For 8 films with (010) faces, the table gives the surface energy, ionisation energy, electron affinity and minimum direct gap as calculated with PBE in VASP.

```
crystal	crystal structure	film	surface energy (J/m²)	ionisation energy (eV)	electron affinity (eV)	minimum direct gap (eV)
Sb4Te5Se(010)	C2/m	4.2 Å	0.14	4.959	3.6	1.43
AlIn2SbP2(010)	Imm2	8.6 Å	0.54	4.623	4.0	0.62
Zn2CdO3(010)	Imm2	15.3 Å	0.81	6.067	5.5	0.60
Mg3CdO4(010)	Cm	6.7 Å	1.08	5.660	3.6	2.07
ZrHfO4(010)	Pc	15.9 Å	1.20	7.214	3.5	3.80
HfGeN2O(010)	Cc	12.5 Å	1.35	4.552	2.8	1.73
ZrO2(010)	Pca2_1	5.1 Å	1.38	7.207	4.0	3.33
YScN2(010)	C2/m	8.3 Å	2.31	2.950	2.6	0.33
```

A higher ionisation energy tends to go with a larger minimum direct gap. Compare Zn2CdO3(010) and HfGeN2O(010): the ionisation energy of Zn2CdO3(010) is higher (6.067 eV against 4.552 eV), but its minimum direct gap is smaller (0.60 eV against 1.73 eV). ZrHfO4(010) has the largest minimum direct gap in the table, 3.80 eV, and YScN2(010) the smallest minimum direct gap, 0.33 eV. Of the crystals, 5 contain oxygen. Their mean minimum direct gap is 2.31 eV, against 0.79 eV for the others.